Below you will find 8 crystals that contain gallium. Their volume per atom, band gap and density were calculated with LDA, and CP2K 2026.2 was the program used. Only the mean atomic mass is not calculated here. It is simply derived from the formula of each crystal.

```
crystal	structure	volume per atom (Å³)	mean atomic mass (u)	band gap (eV)	density (g/cm³)
GaInO3	R-3	11.007	46.51	1.71	7.02
GaInBiAs	R3m	29.033	117.11	0.00	6.70
GaInAs2	R3m	24.915	83.60	0.00	5.57
AlGaAg2Se4	I-4	23.628	78.54	0.57	5.52
AlGaIn4Se3S3	Cm	22.962	74.09	1.27	5.36
Ga4AsP3	P3m1	20.302	55.84	0.92	4.57
MgAlGaO4	Imma	9.803	26.43	3.91	4.48
Ga3BP3N	Cm	15.378	40.86	0.00	4.41
```

The largest volume per atom belongs to GaInBiAs, at 29.033 Å³. At the other end sits MgAlGaO4, whose volume per atom of 9.803 Å³ is the smallest in the table. One trend stands out: when the volume per atom is larger, the mean atomic mass is in most cases higher too. Exceptions do occur, such as Ga3BP3N compared with GaInO3. With 15.378 Å³ against 11.007 Å³, Ga3BP3N has the larger volume per atom, but its mean atomic mass (40.86 u) is lower than that of GaInO3 (46.51 u).